## Table of formation energy and volume per atom, crystals that contain hafnium

The following table contains the formation energy and volume per atom of 10 crystals that contain hafnium. All values are calculated, using PET-OMAD-S in UPET.

| crystal | formation energy (eV/atom) | volume per atom (Å³) |
|---|---|---|
| Hf2TiB6 (R-3m) | −1.055 | 9.335 |
| HfBe5 (P6/mmm) | −0.229 | 10.055 |
| SrHfC3N6 (R3) | −0.711 | 15.929 |
| HfSn3C4 (P-43m) | 0.564 | 16.008 |
| HfTaSi (Fmmm) | −0.713 | 16.863 |
| HfGaAu (P-6m2) | −0.574 | 17.668 |
| HfAu2 (I4/mmm) | −0.615 | 17.921 |
| ZrHfIn (Ima2) | −0.158 | 22.056 |
| Zr3HfS8 (C222) | −1.495 | 22.657 |
| SrHfSb2Se2 (P4mm) | −0.960 | 25.090 |

The formation energy ranges from −1.495 eV/atom for Zr3HfS8 to 0.564 eV/atom for HfSn3C4. Within this set, the formation energy shows no evident dependence on the volume per atom.